# Calculated net spin moment per atom, mean nearest-neighbour distance and Fermi velocity of crystals that contain dysprosium

The table lists net spin moment per atom, mean nearest-neighbour distance and Fermi velocity for 11 crystals that contain dysprosium, all calculated with PBEsol in VASP.

| crystal | structure | net moment per atom (μB) | mean nearest-neighbour distance (Å) | mean Fermi velocity (×10⁵ m/s) |
|---|---|---|---|---|
| DyScTe2 | R-3m | 1.1 | 2.956 | 1.6 |
| DyZrHf2 | Pmm2 | 1.2 | 3.137 | 1.0 |
| Dy2NiIr | Heusler | 2.4 | 2.890 | 0.8 |
| DyYN2 | P4/mmm | 1.3 | 2.418 | 0.7 |
| DyAl | CsCl type | 2.4 | 3.082 | 0.6 |
| LiDySe2 | R-3m | 1.2 | 2.802 | 0.6 |
| DyPtBi | half-Heusler | 1.6 | 2.886 | 0.5 |
| DyMg | CsCl type | 2.4 | 3.266 | 0.4 |
| DyNiSb | half-Heusler | 1.6 | 2.716 | 0.4 |
| DyP | rock salt | 2.5 | 2.789 | 0.4 |
| DyAs | rock salt | 2.5 | 2.864 | 0.3 |

With 1.6 ×10⁵ m/s, DyScTe2 has the highest Fermi velocity in the table, while DyAs has the lowest, 0.3 ×10⁵ m/s. Crystals with a higher Fermi velocity mostly have a smaller net spin moment per atom, though not without exceptions.

Compare Dy2NiIr with LiDySe2: Dy2NiIr has the higher Fermi velocity, 0.8 ×10⁵ m/s against 0.6 ×10⁵ m/s, and still its net spin moment per atom (2.4 μB) is larger than that of LiDySe2 (1.2 μB). Likewise, DyAl has a higher Fermi velocity than DyNiSb (0.6 ×10⁵ m/s vs. 0.4 ×10⁵ m/s), and still the net spin moment per atom of DyAl, 2.4 μB, is larger than that of DyNiSb, 1.6 μB.